Crystals of two elements: degree of spin polarisation near the Fermi level and net spin moment per atom

Below you'll find 11 crystals of two elements with their degree of spin polarisation near the Fermi level and net spin moment per atom. These are calculated values. The method was revPBE, run in VASP 6.6.1. I took structures that had already been relaxed with PBE.

| crystal | degree of spin polarisation (%) | net moment per atom (μB) |
|---|---|---|
| Ni2Pd (P-3m1) | 77 | 0.55 |
| Co3Rh (Cmmm) | 60 | 1.47 |
| Co3Rh (Cu3Au type) | 57 | 1.52 |
| FeSi (P6/mmm) | 61 | 0.59 |
| FeSi (C2/m) | 25 | 0.55 |
| FeNi (C2/m) | 66 | 1.63 |
| Fe3Pt (Cu3Au type) | 66 | 2.14 |
| NiPt (P4/mmm) | 59 | 0.56 |
| FeSi (rock salt) | 62 | 0.68 |
| FeNi3 (Cu3Au type) | 61 | 1.20 |
| Co3Rh (P-6m2) | 47 | 1.43 |

There is no clear link between net spin moment per atom and degree of spin polarisation near the Fermi level among these crystals. FeSi (C2/m) has a net spin moment per atom of 0.55 μB and NiPt one of 0.56 μB, nearly the same. The degree of spin polarisation near the Fermi level is 25 % for FeSi (C2/m) but 59 % for NiPt.